I used UPET with PET-MAD-S 1.6 to calculate the isotopically pure lattice thermal conductivity at 300 K and volume per atom for 11 crystals with the rock-salt structure. The table gives the values I obtained. The column with the mean atomic mass only depends on the formula, so it is not a calculated result.

```
crystal  mean atomic mass (u)  lattice thermal conductivity at 300 K, single isotopes (W/(m K))  volume per atom (Å³)
BaSe                   108.15                                                               9.5                 36.53
CaSe                    59.52                                                              15.9                 26.25
BaTe                   132.47                                                               8.3                 43.68
CaS                     36.07                                                              26.1                 23.22
SrS                     59.84                                                              14.4                 27.67
SrTe                   107.61                                                              10.0                 37.43
KF                      29.05                                                               7.3                 18.83
NaF                     20.99                                                              21.0                 12.15
LiF                     12.97                                                              14.3                  8.03
SrSe                    83.30                                                              17.0                 30.81
NaCl                    29.22                                                               5.4                 21.98
```

The isotopically pure lattice thermal conductivity at 300 K and the mean atomic mass do not seem to be related in any clear way here. At the top of the range for isotopically pure lattice thermal conductivity at 300 K is CaS with 26.1 W/(m K), and at the bottom is NaCl with 5.4 W/(m K). The crystals CaSe 15.9 W/(m K), SrSe 17.0 W/(m K), BaSe 9.5 W/(m K) differ only in one element, which moves down a group. Along this series the isotopically pure lattice thermal conductivity at 300 K does not change in one direction only.